A comparison of maximum instantaneous d-shell moments across crystals of space group P-62m

The table below lists the maximum instantaneous d-shell moments of 12 crystals of space group P-62m, as calculated with PBEsol+DMFT in w2dynamics 1.1.5 on the bands of Quantum ESPRESSO 7.5. The geometries were not optimised in this step, having previously been relaxed with r2SCAN. DMFT describes the paramagnet at 600 K. It should be kept in mind that the mean atomic mass is determined by the formula, not by the calculations.

```
crystal      mean atomic mass (u)  max. instantaneous moment of a d shell (μB)
TiCoSi                         45                                        1.609
HfTiSi                         85                                        1.627
TiO                            32                                        1.475
Ti3Ta3SiGe2                    96                                        1.618
Mo6As5P                        82                                        1.744
TiTaGe                        100                                        1.617
TaPdSi                        105                                        0.808
ZrTiSi                         56                                        1.630
Ti2Si                          41                                        1.647
TaMoSi                        102                                        1.708
ZrTi5O6                        36                                        1.458
Ta5NbN6                        90                                        1.569
```

Of the crystals listed, Mo6As5P has the largest maximum instantaneous d-shell moment, at 1.744 μB, and TaPdSi the smallest maximum instantaneous d-shell moment, at 0.808 μB. In these data, knowledge of the mean atomic mass gives little indication of the maximum instantaneous d-shell moment.